The table below lists distance to the site's neighbours and change in volume per atom for 10 selenium-doped crystals, all calculated with PBE in GPAW 26.7.0.

```json
[
  {"crystal": "Si3N4", "crystal structure": "I-43d", "defect": "Se-doped, cell of 28 atoms", "mean distance to neighbours (Å)": 2.257, "change in volume (%)": 6.097},
  {"crystal": "Si2GeN4", "crystal structure": "I-42d", "defect": "Se-doped, cell of 28 atoms", "mean distance to neighbours (Å)": 2.310, "change in volume (%)": 6.202},
  {"crystal": "AlP", "crystal structure": "zinc blende", "defect": "Se-doped, cell of 54 atoms", "mean distance to neighbours (Å)": 2.541, "change in volume (%)": 0.161},
  {"crystal": "K3Au3Sb2", "crystal structure": "R-3m", "defect": "Se-doped, cell of 32 atoms", "mean distance to neighbours (Å)": 2.707, "change in volume (%)": -1.018},
  {"crystal": "GaInAs2", "crystal structure": "P3m1", "defect": "Se-doped, cell of 36 atoms", "mean distance to neighbours (Å)": 2.707, "change in volume (%)": 0.753},
  {"crystal": "GaInSbAs", "crystal structure": "P3m1", "defect": "Se-doped, cell of 36 atoms", "mean distance to neighbours (Å)": 2.713, "change in volume (%)": -0.230},
  {"crystal": "InAs", "crystal structure": "Imm2", "defect": "Se-doped, +3% biaxial strain in the (110) plane, cell of 32 atoms", "mean distance to neighbours (Å)": 2.828, "change in volume (%)": 0.466},
  {"crystal": "Na3ICl2", "crystal structure": "P-3m1", "defect": "Se-doped, cell of 24 atoms", "mean distance to neighbours (Å)": 3.043, "change in volume (%)": -2.877},
  {"crystal": "Ba2NaLiAs2", "crystal structure": "P-62m", "defect": "Se-doped, cell of 36 atoms", "mean distance to neighbours (Å)": 3.371, "change in volume (%)": -0.064},
  {"crystal": "RbI", "crystal structure": "CsCl type", "defect": "Se-doped, cell of 32 atoms", "mean distance to neighbours (Å)": 3.805, "change in volume (%)": -1.010}
]
```

Se-doped RbI comes out on top for distance to the site's neighbours with 3.805 Å, while Se-doped Si3N4 sits at the bottom with 2.257 Å. Sorting by distance to the site's neighbours mostly sorts by change in volume per atom in reverse: crystals with a larger distance to the site's neighbours generally show a smaller change in volume per atom. Compare Se-doped Ba2NaLiAs2 with Se-doped K3Au3Sb2: Se-doped Ba2NaLiAs2 has the larger distance to the site's neighbours, 3.371 Å against 2.707 Å, and still its change in volume per atom is larger, -0.064 % against -1.018 %.